### Crystals that contain titanium: maximum atomic spin moments

This table lists the maximum atomic spin moments of 11 crystals that contain titanium, which I calculated with BLYP in SIESTA 5.4.2. The structures used here had already been relaxed with PBEsol. Note on the mean atomic mass: it is derived from the formula, not from the calculations.

```
crystal    structure  mean atomic mass (u)  max. spin moment of an atom (μB)
TiCu2Au       P4/mmm                    93                             0.419
HfTiW2O8        P2/m                    60                             0.300
TiV2MoO8         P-1                    31                             1.242
TiNbO4         I-4m2                    34                             0.365
TiAl3O6           R3                    22                             0.854
TiV3O8          C2/m                    27                             0.976
TiVMo2O8         P-1                    35                             0.876
TiNbV2O8        Cmm2                    31                             1.366
TiVO4         Pmc2_1                    27                             0.976
TiNbV2Se8       Cmm2                    73                             1.248
TiAlO3           R3c                    25                             0.882
```

The maximum atomic spin moment is largest for TiNbV2O8, at 1.366 μB, and smallest for HfTiW2O8, at 0.300 μB. In this table I see no clear relation between the maximum atomic spin moment and the mean atomic mass.

With maximum atomic spin moment values of 1.242 μB and 1.248 μB, TiV2MoO8 and TiNbV2Se8 are almost alike in this respect. Their mean atomic mass values, 31 u and 73 u, are not. Averaged over the 6 crystals that contain vanadium, the maximum atomic spin moment is 1.114 μB. For the rest it is 0.564 μB.